**Density and mean nearest-neighbour distance across a set of elemental crystals**

The table below collects the density and mean nearest-neighbour distance of 10 elemental crystals, all of them calculated with SCAN in VASP.

```
crystal        density (g/cm³)  mean nearest-neighbour distance (Å)
In (fcc)                  7.43                               3.3113
Sn (Fmmm)                 7.29                               3.2666
In (bcc)                  7.15                               3.2599
In (P6_3/mmc)             7.36                               3.2507
Sn (I4_1/amd)             7.18                               3.0454
In (P6/mmm)               7.13                               3.0443
Sn (P6_3/mmc)             5.60                               2.8329
Pt (fcc)                 21.91                               2.7551
Tc (hcp)                 11.54                               2.6947
C (P4_32_12)              3.58                               1.5655
```

No clear connection between the density and the mean nearest-neighbour distance can be made out in this table. The largest mean nearest-neighbour distance in the table belongs to In (fcc) and the smallest to C, the two values being 3.3113 Å and 1.5655 Å.